**Calculated electron affinity, band gap and ionisation energy of films with (110) faces that contain silicon**

Below are 16 films with (110) faces that contain silicon. Their electron affinity, band gap and ionisation energy were calculated using r2SCAN as implemented in VASP. Before the calculations, the structures were relaxed using PBEsol.

```
crystal	crystal structure	film	electron affinity (eV)	band gap (eV)	ionisation energy (eV)
SiGeO4(110)	I4_1md	4.3 Å	5.4	3.7	9.1
ZrSiO4(110)	F-43m	8.8 Å	4.6	1.5	6.0
SiTe2(110)	I-42d	20.0 Å	4.5	1.1	5.7
SiO2(110)	C222_1	13.1 Å	4.4	2.3	6.7
MgSiAs2(110)	I-42d	10.5 Å	4.3	1.1	5.4
ZrSiSO3(110)	–	9 Å, S at the surface	4.3	2.5	6.7
ZrSiSeO3(110)	–	9 Å, Se at the surface	4.0	1.6	5.6
Si3SO5(110)	–	11 Å, S at the surface	3.9	3.5	7.4
SiGe7(110)	C2/m	13.0 Å, H-capped	3.7	0.8	4.6
Si(110)	C2/m	10.2 Å, H-capped	3.4	1.6	5.0
SiGe(110)	zinc blende	7.9 Å, H-capped	3.3	1.5	4.7
HfSiO4(110)	I4_1/amd	9.3 Å	3.2	5.1	8.3
SiC(110)	zinc blende	10.8 Å, H-capped	3.1	2.2	5.3
Si2N2O(110)	Cmc2_1	9.4 Å	2.7	4.2	7.0
MgSiN2(110)	I-42d	9.8 Å	2.4	3.1	5.5
Lu2Si2O7(110)	C2/m	15.9 Å	2.2	4.7	6.9
```

On the whole, the ionisation energy is higher where the band gap is larger. Not every pair fits. Si(110) has a band gap of 1.6 eV and SiTe2(110) one of 1.1 eV, yet the ionisation energy of Si(110) (5.0 eV) is lower than that of SiTe2(110) (5.7 eV). SiC(110) and ZrSiO4(110) are a further exception: SiC(110) has the larger band gap (2.2 eV against 1.5 eV), yet its ionisation energy is lower (5.3 eV against 6.0 eV).